Below are density, mean nearest-neighbour distance and band gap for 8 crystals of space group Fmm2. These are calculated values, obtained with LDA in SIESTA 5.4.2.

```
crystal       density (g/cm³)  mean nearest-neighbour distance (Å)  band gap (eV)
TaV7N8                   7.87                                2.036          0.000
TiZnCu2Se2S2             4.89                                2.286          0.397
Zn2AlAgSe2S2             4.76                                2.337          1.556
Li2ZnGeSe2S2             3.78                                2.320          1.163
AlB6SbN6                 3.20                                1.524          0.000
SiC3                     3.20                                1.649          0.766
AlB6AsN6                 2.86                                1.496          0.000
AlB6PN6                  2.42                                1.491          0.000
```

Mean band gap: 0.000 eV for the 4 crystals that contain nitrogen, 0.971 eV for the rest. A larger band gap tends to go with a larger mean nearest-neighbour distance. This is a tendency, not a strict rule. SiC3 and TaV7N8 go against this tendency. SiC3 has the larger band gap of the two (0.766 eV against 0.000 eV). Yet its mean nearest-neighbour distance is smaller: 1.649 Å against 2.036 Å. LDA usually gives volumes slightly smaller than measured, and so densities slightly too high.